**Formation energy, density and mean nearest-neighbour distance of crystals of space group P4/mmm**

Calculations with PBE, performed in Quantum ESPRESSO 7.5, provide the formation energy, density and mean nearest-neighbour distance of the 9 crystals of space group P4/mmm tabulated below. The mean atomic mass in the table is not a calculated result but follows directly from the chemical formula.

| crystal | formation energy (eV/atom) | density (g/cm³) | mean nearest-neighbour distance (Å) | mean atomic mass (u) |
|---|---|---|---|---|
| Ba2TaSnO6 | -2.5341 | 7.38 | 2.23 | 67.0 |
| SnPb3Te4 | -0.3820 | 7.47 | 3.25 | 156.3 |
| LiAuF2 | -1.3481 | 5.79 | 2.05 | 60.5 |
| TiPtSi2 | -0.5651 | 8.67 | 2.68 | 74.8 |
| SnPbSeS | -0.4692 | 6.58 | 3.01 | 109.2 |
| CsKNa2 | 0.0253 | 1.45 | 4.22 | 54.5 |
| ZnCdO2 | -1.0291 | 7.23 | 2.29 | 52.4 |
| Ni9PdPt2 | -0.0375 | 11.67 | 2.58 | 85.4 |
| NaLiCl2 | -1.8101 | 2.05 | 2.73 | 25.2 |

Of all crystals listed, CsKNa2 shows the highest formation energy (0.0253 eV/atom). At the other end of the range stands Ba2TaSnO6, with -2.5341 eV/atom. In general, the formation energy is higher where the mean nearest-neighbour distance is larger. Against this tendency, SnPbSeS has a larger mean nearest-neighbour distance than Ni9PdPt2 (3.01 Å and 2.58 Å) but a lower formation energy (-0.4692 eV/atom and -0.0375 eV/atom). The comparison between NaLiCl2 and ZnCdO2 yields an additional exception, since NaLiCl2 combines the larger mean nearest-neighbour distance (2.73 Å versus 2.29 Å) with a formation energy that is lower than that of ZnCdO2 (-1.8101 eV/atom versus -1.0291 eV/atom). The crystals TiPtSi2 and NaLiCl2 have nearly the same mean nearest-neighbour distance (2.68 Å and 2.73 Å) but clearly different values of formation energy (-0.5651 eV/atom and -1.8101 eV/atom).